# Point defects in crystals that contain oxygen: computed density of states near the Fermi level and maximum atomic spin moment

For 21 point defects in crystals that contain oxygen we compute the density of states near the Fermi level and maximum atomic spin moment with PBEsol in VASP. The table gives the values.

| crystal | crystal structure | defect | DOS within 0.4 eV of the Fermi level (states/eV per atom) | max. spin moment of an atom (μB) |
|---|---|---|---|---|
| BaCoO3 | P6_3/mmc | 16.7% Sr | 0.444 | 0.774 |
| NiAuO2 | P6_3/mmc | Li interstitial, cell of 33 atoms | 0.517 | 0.894 |
| VO2 | P4_2/mnm | 12.5% Bi | 0.443 | 1.026 |
| Sr2NbRuO6 | I4/m | O vacancy (6-fold site), cell of 29 atoms | 0.318 | 1.081 |
| SrRuO3 | Imma | 8.33% N | 0.502 | 1.097 |
| Sr3ZrTiRuO9 | P3m1 | 11.1% La | 0.219 | 1.190 |
| Fe2CuO4 | spinel | Na-doped, cell of 28 atoms | 0.785 | 1.345 |
| Al2NiO4 | spinel | Ti-doped, cell of 28 atoms | 0.446 | 1.473 |
| Sr2HfRuO6 | I4/m | Na-doped, cell of 30 atoms | 0.273 | 1.571 |
| NbVO4 | P-42_1m | 12.5% H | 0.412 | 1.921 |
| Ti5VO10 | Amm2 | 5% N | 0.543 | 1.935 |
| VO | rock salt | Mo-doped, cell of 32 atoms | 0.664 | 1.999 |
| Sr2Co2O5 | P4/mmm | 10% N | 0.610 | 2.009 |
| FeAgO2 | R-3m | 25% Mn | 0.545 | 2.432 |
| Ba2MnFeO6 | P4/mmm | 8.33% F | 0.320 | 2.990 |
| Ba2NbFeO6 | P4/mmm | Ar interstitial, cell of 31 atoms | 0.213 | 3.269 |
| ScMnO3 | P6_3cm | Zr-doped, cell of 30 atoms | 0.220 | 3.520 |
| LaFe2BiO6 | R3 | 12.5% Ti | 0.382 | 3.554 |
| TiFeO3 | R-3 | Co-doped, cell of 40 atoms | 0.376 | 3.564 |
| Ba2FeWO6 | Fm-3m | Ga-doped, cell of 40 atoms | 0.200 | 3.565 |
| V2ZnO4 | I4_1/amd | Mn-doped, cell of 28 atoms | 0.595 | 3.676 |

The density of states near the Fermi level is highest for Na-doped Fe2CuO4, at 0.785 states/eV per atom, and lowest for Ga-doped Ba2FeWO6, at 0.200 states/eV per atom. For these crystals, knowing the density of states near the Fermi level tells us little about the maximum atomic spin moment. For the 4 crystals that contain barium, the mean density of states near the Fermi level is 0.294 states/eV per atom, compared with 0.462 states/eV per atom for the rest. The density of states near the Fermi level barely separates Sr3ZrTiRuO9 with 11.1% La (0.219 states/eV per atom) from Zr-doped ScMnO3 (0.220 states/eV per atom), while the maximum atomic spin moment does: 1.190 μB against 3.520 μB.